## Computed elastic constant C11 and formation energy of crystals of three elements

CP2K 2026.2 was used to compute the elastic constant C11 and formation energy of 18 crystals of three elements with PBE. The table collects the results.

```json
[
  {"crystal": "Sc2AlN3", "structure": "P-3m1", "C11 (GPa)": 424, "formation energy (eV/atom)": -1.69},
  {"crystal": "NbRuMo2", "structure": "Heusler", "C11 (GPa)": 368, "formation energy (eV/atom)": 0.09},
  {"crystal": "HfGeO3", "structure": "cubic perovskite", "C11 (GPa)": 333, "formation energy (eV/atom)": -2.24},
  {"crystal": "CaTiO3", "structure": "cubic perovskite", "C11 (GPa)": 331, "formation energy (eV/atom)": -3.08},
  {"crystal": "AlInO3", "structure": "R32", "C11 (GPa)": 328, "formation energy (eV/atom)": -2.13},
  {"crystal": "AlIn2N3", "structure": "P-3m1", "C11 (GPa)": 327, "formation energy (eV/atom)": -0.08},
  {"crystal": "Al2CuIr", "structure": "P4/mmm", "C11 (GPa)": 234, "formation energy (eV/atom)": -0.55},
  {"crystal": "MgGeN2", "structure": "R3m", "C11 (GPa)": 228, "formation energy (eV/atom)": -0.29},
  {"crystal": "Ge3Se2S", "structure": "I4/mmm", "C11 (GPa)": 117, "formation energy (eV/atom)": -0.24},
  {"crystal": "NaScF4", "structure": "R-3m", "C11 (GPa)": 113, "formation energy (eV/atom)": -3.51},
  {"crystal": "SiGe4Sn", "structure": "P3m1", "C11 (GPa)": 111, "formation energy (eV/atom)": 0.07},
  {"crystal": "MgCuSb", "structure": "half-Heusler", "C11 (GPa)": 98, "formation energy (eV/atom)": -0.20},
  {"crystal": "Cd2PbSe3", "structure": "P-3m1", "C11 (GPa)": 88, "formation energy (eV/atom)": -0.52},
  {"crystal": "Pb7Se3S4", "structure": "R-3m", "C11 (GPa)": 88, "formation energy (eV/atom)": -0.56},
  {"crystal": "KNbS3", "structure": "R3m", "C11 (GPa)": 78, "formation energy (eV/atom)": -1.02},
  {"crystal": "HgPbS2", "structure": "R-3m", "C11 (GPa)": 76, "formation energy (eV/atom)": -0.24},
  {"crystal": "LiAg3O2", "structure": "R-3m", "C11 (GPa)": 68, "formation energy (eV/atom)": -0.51},
  {"crystal": "Y2TeSe2", "structure": "I-4m2", "C11 (GPa)": 65, "formation energy (eV/atom)": -1.53}
]
```

Sc2AlN3 has the highest elastic constant C11 in the table, at 424 GPa. Y2TeSe2 has the lowest, at 65 GPa. In this set, the formation energy does not track the elastic constant C11. The two seem unrelated. NaScF4 and SiGe4Sn nearly match in elastic constant C11 (113 GPa and 111 GPa). Their formation energy values, -3.51 eV/atom and 0.07 eV/atom, are far apart. 4 crystals in the table contain aluminium. Their mean elastic constant C11 is 328 GPa. For the rest, it is 154 GPa.